The following table gives the change in volume per atom and distance to the site's neighbours of 10 point defects in crystals that contain aluminium. The values are results of PET-OMat-S calculations carried out in UPET.

| crystal | crystal structure | defect | change in volume (%) | mean distance to neighbours (Å) |
|---|---|---|---|---|
| AlGaPN | Pm | 8.33% C | -0.12 | 2.028 |
| AlGaCu2O4 | P-3m1 | Zn-doped, cell of 32 atoms | 0.74 | 1.920 |
| TiAl3 | I4/mmm | Ta-doped, cell of 36 atoms | 0.04 | 2.840 |
| AlGa2As2P | P3m1 | Se-doped, cell of 24 atoms | 0.76 | 2.580 |
| LaAlO3 | R-3c | 12.5% Ru | 1.91 | 2.034 |
| AlIr | CsCl type | Pt-doped, cell of 32 atoms | 0.54 | 2.626 |
| Al4AsP3 | I-42m | Ge-doped, −0.5% biaxial strain in the (001) plane, cell of 32 atoms | 0.64 | 2.450 |
| Al3GaInAs5 | R3m | Sn-doped, cell of 40 atoms | 0.16 | 2.632 |
| Al3GaSb4 | R3m | In-doped, cell of 32 atoms | 1.22 | 2.813 |
| Al3InO6 | Cm | 8.33% N | 1.37 | 2.087 |

- Between change in volume per atom and distance to the site's neighbours the table reveals no consistent trend.
- The largest change in volume per atom belongs to LaAlO3 with 12.5% Ru (1.91 %) and the smallest to AlGaPN with 8.33% C (-0.12 %).
- The 3 crystals that contain oxygen have a mean change in volume per atom of 1.34 %, the remainder one of 0.46 %.